All of the numbers in the following table come from calculations with PET-MAD-S 1.6, run in UPET. They give the surface energy and mean nearest-neighbour distance of 17 films that contain gallium.

| crystal | crystal structure | film | surface energy (J/m²) | mean nearest-neighbour distance (Å) |
|---|---|---|---|---|
| GaCuSeS(11-20) | P3m1 | 3.9 Å | 0.205 | 2.272 |
| Al2Ga2InSb5(11-20) | R3m | 8.8 Å | 0.563 | 2.665 |
| GaInO3(100) | C2/m | 12.7 Å | 0.567 | 1.902 |
| Ga2In2As3P(010) | Cm | 10.3 Å | 0.567 | 2.462 |
| LiGaAu(110) | half-Heusler | 10.6 Å | 0.626 | 2.556 |
| Ga5SbAs4(010) | Cm | 8.3 Å | 0.628 | 2.457 |
| AlGaIn2P4(010) | Cm | 4.0 Å | 0.656 | 2.349 |
| Al2GaSb2As(100) | Imm2 | 6.4 Å | 0.664 | 2.516 |
| Ga3AsP2(110) | Cmc2_1 | 7.6 Å | 0.716 | 2.337 |
| GaBP2(11-20) | P3m1 | 5.2 Å | 0.798 | 2.021 |
| Al3Ga2As4P(100) | I-4m2 | 8.0 Å | 0.806 | 2.408 |
| GaAlP2(11-20) | P3m1 | 7.7 Å | 0.852 | 2.321 |
| GaIn4As5(100) | I-4 | 19.0 Å | 0.922 | 2.578 |
| Al2GaAsP2(010) | Imm2 | 11.8 Å | 1.025 | 2.363 |
| AlGaAu(110) | half-Heusler | 4.3 Å | 1.063 | 2.605 |
| Ga13C2(0001) | R-3m | 11.9 Å | 1.263 | 2.137 |
| Sc2GaN3(10-10) | P-3m1 | 10.8 Å | 3.076 | 2.049 |

The surface energy and the mean nearest-neighbour distance do not seem to follow each other in any clear way for the crystals listed. Reading down the column, we find that the mean nearest-neighbour distance is largest for Al2Ga2InSb5(11-20), at 2.665 Å, and smallest for GaInO3(100), at 1.902 Å.